Net spin moments per atom of crystals that contain cobalt

We calculate the net spin moments per atom of 6 crystals that contain cobalt with LDA, running SIESTA 5.4.2, and collect the results in this table. The calculations start from structures already relaxed with PBEsol. The mean atomic mass does not come from the calculations. It follows directly from the formula.

\begin{tabular}{lrrr}
\hline
crystal & structure & mean atomic mass (u) & net moment per atom (μB) \\
\hline
Co3B & Pnma & 46.90 & 0.774 \\
Fe6CoGe & P4/mmm & 58.33 & 1.842 \\
Co3PtRh & R3m & 94.96 & 1.088 \\
CoPt & R-3m & 127.01 & 1.027 \\
MnCo3Si4 & R3 & 43.01 & 0.002 \\
Mn2Co2SiGe & P-6m2 & 54.74 & 0.845 \\
\hline
\end{tabular}

The data show a tendency for the mean atomic mass to follow the net spin moment per atom, so crystals with a larger net spin moment per atom mostly show a higher mean atomic mass. Fe6CoGe and CoPt run against this tendency: Fe6CoGe has the larger net spin moment per atom (1.842 μB against 1.027 μB), yet its mean atomic mass is lower (58.33 u against 127.01 u). The net spin moment per atom ranges from 0.002 μB for MnCo3Si4 to 1.842 μB for Fe6CoGe.